**Calculated Fermi velocity and density of states near the Fermi level of crystals with the fcc structure**

The table lists the Fermi velocity and density of states near the Fermi level of 10 crystals with the fcc structure, as calculated with revPBE in FLEUR. All structures had been relaxed beforehand, with PBEsol.

| crystal | mean Fermi velocity (×10⁵ m/s) | DOS within 0.2 eV of the Fermi level (states/eV per atom) |
|---|---|---|
| Ag | 14.28 | 0.261 |
| Au | 13.55 | 0.280 |
| Cu | 10.89 | 0.298 |
| Ru | 6.95 | 1.054 |
| Co | 3.85 | 1.119 |
| Rh | 6.20 | 1.274 |
| Ni | 2.96 | 1.580 |
| Ti | 3.55 | 1.634 |
| Pd | 2.93 | 2.118 |
| Pr | 1.51 | 6.014 |

Density of states near the Fermi level and Fermi velocity tend to run in opposite directions: where the density of states near the Fermi level is higher, the Fermi velocity is mostly lower. Rh and Co go against this. Although the density of states near the Fermi level of Rh (1.274 states/eV per atom) is higher than that of Co (1.119 states/eV per atom), a higher Fermi velocity is obtained for Rh: 6.20 ×10⁵ m/s against 3.85 ×10⁵ m/s. Of all crystals in the table, Ag has the lowest density of states near the Fermi level (0.261 states/eV per atom) and Pr the highest (6.014 states/eV per atom).